Results for films that contain lithium, minimum direct gap and ionisation energy

All 11 films that contain lithium in the table were run with PBEsol in Quantum ESPRESSO 7.5, and the columns give minimum direct gap and ionisation energy.

```
crystal           crystal structure                     film  minimum direct gap (eV)  ionisation energy (eV)
LiAgF2(11-20)              P6_3/mmc                    4.4 Å                      1.9                   6.126
Li4HN(001)                        –  10 Å, Li at the surface                      1.2                   2.444
Na3LiS4(11-20)                P-6m2                    8.6 Å                      1.3                   4.144
Li2BrF(11-20)                     –    8 Å, F at the surface                      4.9                   6.359
Li5BrCl4(010)                  Immm                    5.1 Å                      4.9                   6.316
CaLiGaAs2(11-20)               P3m1                    4.2 Å                      1.4                   4.399
Li2TiO3(010)                   C2/c                    8.6 Å                      2.2                   6.463
Li3AgPCl(11-20)                 R3m                    7.1 Å                      1.8                   4.444
Li2HCl(10-10)                  R-3m                    5.8 Å                      3.8                   5.517
RbNaLi2O2(100)               Pmn2_1                    6.9 Å                      1.5                   2.969
LiInF4(010)                    Pbcn                   11.7 Å                      3.2                   9.320
```

In general, a higher ionisation energy comes with a larger minimum direct gap in this table. Against the tendency, LiInF4(010) and Li5BrCl4(010) stand the other way round in minimum direct gap: LiInF4(010) has the higher ionisation energy (9.320 eV vs. 6.316 eV), but a minimum direct gap of 3.2 eV, which is smaller than 4.9 eV. The 3 crystals that contain chlorine have a mean minimum direct gap of 3.5 eV, the others one of 2.2 eV.